For 17 oxygen interstitials, the maximum gap near the Fermi level and maximum shift of a host atom were calculated with PBEsol using VASP, and the results are collected in the following table.

| crystal | crystal structure | defect | max. gap near the Fermi level (eV) | max. shift of a host atom (Å) |
|---|---|---|---|---|
| CaIn2O4 | spinel | O interstitial, cell of 29 atoms | 1.8 | 0.70 |
| Al2O3 | R-3c | O interstitial, cell of 41 atoms | 4.7 | 0.73 |
| Si3N4 | I-43d | O interstitial, cell of 29 atoms | 3.2 | 0.51 |
| Pb2TeS | R-3m | O interstitial, cell of 29 atoms | 0.3 | 0.66 |
| MgZn2O3 | P3m1 | O interstitial, cell of 37 atoms | 1.2 | 0.76 |
| AlInO3 | P6_3/mmc | O interstitial, cell of 31 atoms | 2.4 | 0.75 |
| MgGaInO4 | R3m | O interstitial, cell of 29 atoms | 1.5 | 0.82 |
| PtSnS4 | Imma | O interstitial, cell of 25 atoms | 0.6 | 0.59 |
| YNbGe2O8 | I-4 | O interstitial, cell of 25 atoms | 2.6 | 0.54 |
| SiGeSn2O8 | Cmm2 | O interstitial, cell of 25 atoms | 1.7 | 0.53 |
| ZrTi3O8 | Cm | O interstitial, cell of 37 atoms | 2.4 | 0.70 |
| GaInO3 | R3c | O interstitial, cell of 41 atoms | 1.5 | 0.96 |
| BN | wurtzite | O interstitial, cell of 37 atoms | 3.9 | 0.61 |
| MgZn3O4 | P3m1 | O interstitial, cell of 33 atoms | 1.3 | 0.77 |
| CrBO3 | R-3c | O interstitial, cell of 41 atoms | 1.3 | 0.74 |
| AlGa2As3 | Imm2 | O interstitial, cell of 31 atoms | 1.0 | 0.48 |
| MgAlInO4 | R3m | O interstitial, cell of 29 atoms | 2.1 | 0.82 |

- In this set, the O interstitial in Al2O3 stands at the top in maximum gap near the Fermi level, with 4.7 eV, and the O interstitial in Pb2TeS at the bottom, with 0.3 eV.
- For the crystals listed, the maximum shift of a host atom and the maximum gap near the Fermi level appear to vary independently of each other.
- A similar maximum shift of a host atom does not guarantee a similar maximum gap near the Fermi level. For the O interstitial in Al2O3 the two values are 0.73 Å and 4.7 eV, and for the O interstitial in CrBO3 they are 0.74 Å and 1.3 eV.